## Calculated band gap and mean nearest-neighbour distance for crystals that contain strontium

This update covers 11 crystals that contain strontium, with the band gap and mean nearest-neighbour distance of each calculated with vdW-DF-C09 in SIESTA 5.4.2.

```
crystal        structure  band gap (eV)  mean nearest-neighbour distance (Å)
SrCaTiSnO6          Pmmm          2.936                                2.121
SrHgO2              R-3m          2.141                                2.104
SrHfO3            I4/mcm          4.071                                2.175
SrAl2Si2           P-3m1          0.000                                2.657
SrCaGe              Pnma          0.435                                3.098
BaSrTi2O6             Pm          1.891                                2.084
SrClF       half-Heusler          5.941                                2.796
SrRuO3              Imma          0.000                                2.080
Sr4Cl7F            P-43m          5.007                                2.914
Sr2Ca2GeSn        Pmn2_1          0.334                                3.166
SrLiN           P4_2/mmc          0.246                                2.180
```

Put side by side, the band gap and mean nearest-neighbour distance values show no clear pattern.